## Calculated density, lattice parameter c and volume per atom for crystals of space group Cmc2_1

With Stillinger-Weber in LAMMPS, we calculate the density, lattice parameter c and volume per atom of 10 crystals of space group Cmc2_1 and list them below. We obtain the mean atomic mass from the formula alone, not from the calculations.

```
crystal    density (g/cm³)  c (Å)  volume per atom (Å³)  mean atomic mass (u)
Zn2CdS3                4.4  6.432                 21.35                    57
Zn2CdSeS2              4.8  6.509                 22.45                    64
ZnCd2S3                4.6  6.592                 23.05                    64
Zn2CdSe3               5.5  6.696                 24.32                    80
Zn3Te2Se               5.5  6.869                 26.47                    88
Cd3TeS2                5.3  6.959                 27.57                    88
CdHg2Se3               7.4  7.011                 28.00                   125
Cd3TeSe2               5.8  7.138                 29.67                   104
Zn2CdTe3               5.7  7.191                 30.15                   104
Cd2HgTe3               6.6  7.473                 33.89                   135
```

We find the largest lattice parameter c for Cd2HgTe3, at 7.473 Å, and the smallest lattice parameter c for Zn2CdS3, at 6.432 Å. The ranking by lattice parameter c matches the ranking by volume per atom at every place.